Below are the ionisation energy and electron affinity of 12 films with (110) faces, all calculated with r2SCAN+D3(BJ) in VASP 6.6.1. For the geometries, I used structures relaxed with PBEsol.

| crystal | crystal structure | film | ionisation energy (eV) | electron affinity (eV) |
|---|---|---|---|---|
| HgSe(110) | zinc blende | 10.9 Å | 5.44 | 4.90 |
| Hg2TeSe(110) | Pmc2_1 | 7.7 Å | 5.25 | 4.38 |
| CdCN2(110) | I-42d | 13.8 Å | 6.13 | 3.66 |
| CaGeN2(110) | I-42d | 7.7 Å | 4.72 | 2.33 |
| InN(110) | zinc blende | 10.6 Å | 5.38 | 4.78 |
| GaCuSe2(110) | I-42d | 4.0 Å | 5.72 | 3.61 |
| MgS(110) | rock salt | 9.2 Å | 5.13 | 3.12 |
| SiO2(110) | C222_1 | 4.4 Å | 8.79 | 2.52 |
| InP(110) | – | 8 Å, P at the surface | 5.45 | 3.85 |
| AlP(110) | zinc blende | 11.6 Å | 6.02 | 4.45 |
| Ga3AsP2(110) | Cmc2_1 | 11.4 Å | 5.46 | 3.85 |
| SrZn2N2(110) | P2/m | 10.2 Å | 3.25 | 3.21 |

Of all the crystals here, HgSe(110) has the largest electron affinity (4.90 eV) and CaGeN2(110) the smallest (2.33 eV). No clear link shows up between the electron affinity and the ionisation energy in this set. A mean electron affinity of 4.30 eV holds for the 3 crystals that contain selenium, compared with 3.53 eV for the others.